### Crystals that contain tin: volume per atom and density

For 7 crystals that contain tin, the volume per atom and density were calculated with PBE using CP2K 2026.2, and the results are collected in the table below. Whereas the other quantities were calculated, the mean atomic mass is fixed by the chemical formula.

| crystal | structure | volume per atom (Å³) | density (g/cm³) | mean atomic mass (u) |
|---|---|---|---|---|
| SnSiO4 | I4_1md | 10.5 | 5.58 | 35.1 |
| HfSnO4 | P4/mmm | 11.3 | 8.87 | 60.2 |
| Si5GeSnC5 | Cm | 12.9 | 4.20 | 32.7 |
| CuSn | R-3m | 19.7 | 7.68 | 91.1 |
| Pd2SnBi | P-6m2 | 22.4 | 10.02 | 135.1 |
| GeSn3 | P-4m2 | 33.8 | 5.27 | 107.2 |
| SnPb3Te4 | Pm-3m | 35.1 | 7.40 | 156.3 |

On the whole, the mean atomic mass is higher where the volume per atom is larger. Compared with SnSiO4, Si5GeSnC5 has the larger volume per atom (12.9 Å³ against 10.5 Å³) and nevertheless the lower mean atomic mass (32.7 u against 35.1 u), contrary to the tendency.